### Table of outward shift of the neighbours, defect formation energy and maximum shift of a host atom for point defects in crystals that contain germanium

For 11 point defects in crystals that contain germanium, the outward shift of the neighbours, defect formation energy and maximum shift of a host atom given below were calculated with PET-OMAD-S using UPET 0.3.1.

```
crystal     crystal structure                                                     defect  mean outward shift of neighbours (Å)  defect formation energy (eV)  max. shift of a host atom (Å)
Si4GeC3                 P-43m                        Ge-on-Si antisite, cell of 32 atoms                                  0.07                          0.85                           0.07
Pd4SiGe                   P-6          Ge-on-Si antisite (site 2 of 2), cell of 36 atoms                                  0.04                          0.73                           0.05
Si5Ge3                     Cm          Ge-on-Si antisite (site 1 of 5), cell of 32 atoms                                  0.04                         -0.01                           0.04
W3MoSi6Ge2                 Pm  Si vacancy (next to 2 Ge, 3 Si and 5 W), cell of 23 atoms                                 -0.02                          2.15                           0.18
SiGe11                     Cm         Si-on-Ge antisite (site 3 of 11), cell of 36 atoms                                 -0.04                          0.03                           0.04
GeSn4Te4Se                R3m          Ge-on-Sn antisite (site 4 of 4), cell of 30 atoms                                 -0.10                          0.44                           0.12
W5Ge3                P6_3/mcm                  W vacancy (8-fold site), cell of 31 atoms                                 -0.14                         -0.82                           0.16
In2GeTe4                    –                        In vacancy, sheet, cell of 27 atoms                                 -0.23                          2.24                           0.59
Si3Ge                      Pm                 Si vacancy (site 1 of 9), cell of 23 atoms                                 -0.25                          3.01                           0.59
SiGe2Sn                  Pmm2       Ge vacancy (next to 2 Ge and 2 Sn), cell of 31 atoms                                 -0.39                          1.60                           0.53
SiGeSn                   P3m1                Sn vacancy (next to 4 Ge), cell of 23 atoms                                 -0.58                          1.96                           0.58
```

The defect formation energy ranges from -0.82 eV for the W vacancy in W5Ge3 to 3.01 eV for the Si vacancy in Si3Ge. The defect formation energy broadly follows the maximum shift of a host atom: crystals whose maximum shift of a host atom is larger mostly have a higher defect formation energy. Although the maximum shift of a host atom of the W vacancy in W5Ge3 is larger than that of the Ge-on-Si antisite in Pd4SiGe (0.16 Å against 0.05 Å), its defect formation energy is lower (-0.82 eV against 0.73 eV).

The energies refer to neutral defects and to the exchange of atoms with the pure elements.